We consider 8 crystals of space group P-4m2 that contain nitrogen. Their longitudinal speed of sound and mean nearest-neighbour distance, given in the table, are results of PBE calculations carried out in VASP.

```
crystal	longitudinal speed of sound (km/s)	mean nearest-neighbour distance (Å)
Al2PN	8.571	2.07
InAlN2	6.955	1.99
Ga2AsN	5.260	2.17
Ga2PN	6.373	2.13
AlBN2	12.177	1.70
GaInN2	6.097	2.04
InBN2	7.475	1.79
In2PN	4.863	2.33
```

The highest longitudinal speed of sound in the table belongs to AlBN2 (12.177 km/s), the lowest to In2PN (4.863 km/s). A higher longitudinal speed of sound is generally accompanied by a smaller mean nearest-neighbour distance in this table. The tendency does not hold in every case. Compare Al2PN and InAlN2: the former has the higher longitudinal speed of sound (8.571 km/s against 6.955 km/s), but its mean nearest-neighbour distance is larger (2.07 Å against 1.99 Å). For the 3 crystals that contain aluminium, the mean longitudinal speed of sound amounts to 9.234 km/s, compared with 6.014 km/s for the remainder of the table.